The band gaps of crystals of space group Cm

The band gaps of 16 crystals of space group Cm were calculated with PBEsol+D3(BJ) by means of GPAW. The values are reported in the table below. The geometries had been obtained in advance by relaxation with r2SCAN+D3(BJ). The mean atomic mass is included for comparison. It is obtained from the formula rather than from the calculations.

```
crystal      band gap (eV)  mean atomic mass (u)
GaB4As2N3            0.629                  30.5
Al8Te2Se3S3          1.031                  50.3
Ga4In2SeS5           0.969                  62.3
GaIn3S4              0.753                  67.8
Ga8Te2Se3S3          0.855                  71.6
SnSeS                0.703                  76.6
Ga4Te2SeS            0.515                  80.6
In2SeS               1.076                  85.2
BiSbS3               0.547                  85.4
Ga3InTe2SeS          0.343                  86.3
Ga2InTeSe2           0.429                  90.0
In8Te2Se3S3          0.352                  94.2
Sn2Te3S              0.000                 108.7
BiSbSe3              0.147                 113.5
GeSnBi4Se8           0.155                 118.5
BiSbTe3              0.277                 142.7
```

The values of the band gap extend from 0.000 eV, obtained for Sn2Te3S, up to 1.076 eV, obtained for In2SeS. In general, a higher mean atomic mass is accompanied by a smaller band gap, although the relation is not strict. The tendency does not hold for In2SeS and GaB4As2N3. Here In2SeS has the higher mean atomic mass (85.2 u, against 30.5 u for GaB4As2N3), but its band gap, 1.076 eV, is larger than the 0.629 eV found for GaB4As2N3. It is known that PBEsol+D3(BJ) usually gives band gaps smaller than those found by measurement.